### Calculated volume per atom and effective electron mass for crystals of space group Pbcn

We calculated the volume per atom and effective electron mass of 8 crystals of space group Pbcn with r2SCAN, using VASP. The results are listed below. Unlike the other columns, the mean atomic mass is fixed by the formula alone.

| crystal | volume per atom (Å³) | mean atomic mass (u) | electron mass (mₑ) |
|---|---|---|---|
| In2O3 | 12.415 | 55.53 | 0.2 |
| Ga2O3 | 9.453 | 37.49 | 0.2 |
| GeO2 | 9.171 | 34.88 | 0.2 |
| Al2O3 | 8.298 | 20.39 | 0.4 |
| SiO2 | 7.660 | 20.03 | 0.4 |
| Y2O3 | 14.102 | 45.16 | 1.2 |
| Sc2O3 | 11.396 | 27.58 | 1.4 |
| La2O3 | 17.191 | 65.16 | 1.7 |

Of all entries, La2O3 has the largest volume per atom (17.191 Å³) and SiO2 the smallest volume per atom (7.660 Å³). Compared pair by pair, the crystal whose mean atomic mass is higher usually has the larger volume per atom too. In2O3 and Y2O3 run counter to this tendency. The mean atomic mass of In2O3 (55.53 u) exceeds that of Y2O3 (45.16 u), whereas the volume per atom of In2O3 (12.415 Å³) is smaller than that of Y2O3 (14.102 Å³). In the series Sc2O3 11.396 Å³, Y2O3 14.102 Å³, La2O3 17.191 Å³, one element moves down its group and the volume per atom rises at each step.